Computed elastic constant C11, elastic constant C44 and Young's modulus for crystals that contain tellurium

This table lists 11 crystals that contain tellurium with their elastic constant C11, elastic constant C44 and Young's modulus. All values were calculated with PET-OMAD-S in UPET 0.3.1.

```
crystal	structure	C11 (GPa)	C44 (GPa)	Young's modulus (GPa)
CuBTe2	I-42d	119.48	53	104
Cd2TeS	R-3m	88.60	31	62
Sn4TeS3	R-3m	84.08	45	61
ZnSn4Te5	I4/mmm	70.00	10	54
SnPb3Te3Se	P4/mmm	66.44	8	51
Cu2HgGeTe4	I-42m	67.19	25	49
ZnCdTeSe	P3m1	68.18	15	47
Li2Zn3Te4	P-43m	53.09	19	42
Zn2Hg3Te3Se2	R3m	67.51	14	41
ZnCd2HgTe4	P-4m2	65.06	22	40
Cd8Te3SeS4	P3m1	67.88	10	35
```

- The highest Young's modulus in the table belongs to CuBTe2, at 104 GPa, and the lowest to Cd8Te3SeS4, at 35 GPa.
- On the whole, elastic constant C11 follows Young's modulus: where the Young's modulus is higher, the elastic constant C11 tends to be higher.
- One exception is SnPb3Te3Se: its Young's modulus is higher than that of Cd8Te3SeS4 (51 GPa against 35 GPa), yet its elastic constant C11 is lower, at 66.44 GPa against 67.88 GPa.